Computed Poisson's ratio, longitudinal speed of sound and volume per atom across crystals of space group C2/m

The table lists the Poisson's ratio, longitudinal speed of sound and volume per atom of 15 crystals of space group C2/m, calculated with PET-OMAD-S in UPET.

| crystal | Poisson's ratio | longitudinal speed of sound (km/s) | volume per atom (Å³) |
|---|---|---|---|
| ZnIn | 0.376 | 3.11 | 20.285 |
| Ti2W3 | 0.366 | 4.55 | 15.623 |
| Ba3Ge2Pb7 | 0.311 | 2.33 | 31.193 |
| SiGeSn2 | 0.309 | 4.07 | 27.561 |
| Nb3CN2 | 0.301 | 7.51 | 10.727 |
| TlBiTeSe | 0.297 | 2.67 | 30.923 |
| Pb2SeS | 0.296 | 3.18 | 27.049 |
| Mo6C5 | 0.293 | 7.56 | 10.665 |
| NaTlSb2Se4 | 0.280 | 3.24 | 26.482 |
| Sr2CaMgCu4P4 | 0.246 | 5.37 | 18.167 |
| Sc4InN5 | 0.227 | 8.34 | 11.419 |
| Zr2Hf5C7 | 0.221 | 6.21 | 12.382 |
| Sc4GaN5 | 0.218 | 8.81 | 10.813 |
| TiTa2Al9 | 0.202 | 6.30 | 15.571 |
| Sc2AlN3 | 0.196 | 10.06 | 10.261 |

The largest volume per atom in the table belongs to Ba3Ge2Pb7, at 31.193 Å³, and the smallest volume per atom to Sc2AlN3, at 10.261 Å³. There is a tendency for the longitudinal speed of sound to be lower where the volume per atom is larger.

The tendency does not hold for SiGeSn2 and ZnIn. Although SiGeSn2 has a larger volume per atom, 27.561 Å³ compared with 20.285 Å³, its longitudinal speed of sound of 4.07 km/s is higher than the 3.11 km/s of ZnIn. A mean volume per atom of 28.151 Å³ is found for the 3 crystals that contain selenium, while the other crystals average 16.222 Å³.

These calculations do not establish that every crystal considered here can be made. Some are known only on paper.